10 crystals of space group P4/mmm were calculated with HSE06@PBE in GPAW. The table gives their minimum direct gaps. Before the calculations, each structure was relaxed using PBEsol. The mean atomic mass is derived from the composition alone, not from the calculations.

| crystal | mean atomic mass (u) | minimum direct gap (eV) |
|---|---|---|
| CsRbSn2I6 | 121.7 | 0.4 |
| Rb2PdBr4 | 85.3 | 2.7 |
| LiInTl2Cl6 | 74.3 | 2.6 |
| CsAgClF | 73.8 | 2.8 |
| Ag4Cl3F | 69.6 | 3.6 |
| LuAl2BiO6 | 53.4 | 4.3 |
| KYSn2O6 | 46.1 | 4.0 |
| ZrAl2PbO6 | 44.8 | 4.1 |
| LaH2F | 40.0 | 3.3 |
| GaAlN2 | 31.2 | 3.4 |

Of all entries, LuAl2BiO6 reaches the largest minimum direct gap (4.3 eV), while CsRbSn2I6 has the smallest (0.4 eV). A higher mean atomic mass tends to go with a smaller minimum direct gap in this set.

LuAl2BiO6 and GaAlN2 go against this: LuAl2BiO6 has the higher mean atomic mass (53.4 u against 31.2 u), yet its minimum direct gap is larger, 4.3 eV against 3.4 eV. 3 entries contain oxygen. Their minimum direct gap averages 4.1 eV, compared with 2.7 eV for the others.